Notes on mean nearest-neighbour distance and density of states at the Fermi level in crystals that contain barium

Calculated mean nearest-neighbour distance and density of states at the Fermi level for 9 crystals that contain barium (PBEsol, the unnamed code). The mean atomic mass needs no calculation beyond the formula.

| crystal | structure | mean atomic mass (u) | mean nearest-neighbour distance (Å) | DOS at the Fermi level (states/eV per atom) |
|---|---|---|---|---|
| BaRuO3 | cubic perovskite | 57.3 | 2.150 | 0.66 |
| BaFe2As2 | I4/mmm | 79.8 | 2.499 | 0.61 |
| BaRu2As2 | I4/mmm | 97.9 | 2.613 | 0.33 |
| Ba2FeHgS4 | P4/mmm | 82.4 | 2.515 | 0.31 |
| Ba2VAsO6 | Amm2 | 49.7 | 1.949 | 0.28 |
| Ba2HfNbO6 | P4/mmm | 64.2 | 2.217 | 0.23 |
| Ba2VBiO6 | Pm | 63.1 | 2.043 | 0.23 |
| Ba2VSbO6 | Pm | 54.3 | 1.999 | 0.19 |
| BaZn2As2 | I4/mmm | 83.6 | 2.719 | 0.05 |

The mean atomic mass does not follow the density of states at the Fermi level in any obvious way across these crystals.

These calculations do not show whether all of these crystals can be made. Some exist only on paper.